Crystals of space group Fmmm that contain carbon: lattice parameter b, lattice parameter c, volume per atom and net spin moment per atom

Using VASP 6.6.1 at the PBE+U level, the lattice parameter b, lattice parameter c, volume per atom and net spin moment per atom were obtained for 6 crystals of space group Fmmm that contain carbon. They are listed below.

```
crystal     b (Å)  c (Å)  volume per atom (Å³)  net moment per atom (μB)
Gd2Rh5C4    10.36  10.70                 13.43                      1.37
Eu2Au5C4    10.67  11.75                 16.89                      1.28
Gd3Ru8C6     9.75  16.70                 13.07                      1.25
Gd3Ru8B2C4   9.74  16.99                 13.32                      1.25
Eu3Rh8C6    10.22  16.70                 13.65                      1.24
LaGd2Ru8C6   9.81  16.70                 13.20                      0.84
```

The volume per atom and the lattice parameter b tend to rise together. Gd3Ru8B2C4 and Gd3Ru8C6 go against this: Gd3Ru8B2C4 has the larger volume per atom (13.32 Å³ against 13.07 Å³), yet its lattice parameter b is smaller (9.74 Å against 9.75 Å). The volume per atom ranges from 13.07 Å³ for Gd3Ru8C6 to 16.89 Å³ for Eu2Au5C4.